This table lists the degree of spin polarisation near the Fermi level, density of states near the Fermi level and maximum atomic spin moment of 6 crystals of space group R-3m, which I calculated with WC in FLEUR. The geometries were relaxed with LDA in a separate step before I ran these calculations.

| crystal | degree of spin polarisation (%) | DOS within 0.2 eV of the Fermi level (states/eV per atom) | max. spin moment of an atom (μB) |
|---|---|---|---|
| Fe3Rh | 1.49 | 0.9 | 2.536 |
| Fe3Co | 4.28 | 0.9 | 2.300 |
| FeNi | 25.19 | 1.1 | 2.201 |
| Fe3Pt | 39.39 | 0.8 | 2.661 |
| MnFe3 | 41.66 | 1.2 | 1.922 |
| Fe3Pd | 49.45 | 0.8 | 2.648 |

On the whole, a larger maximum atomic spin moment goes with a lower density of states near the Fermi level in this table.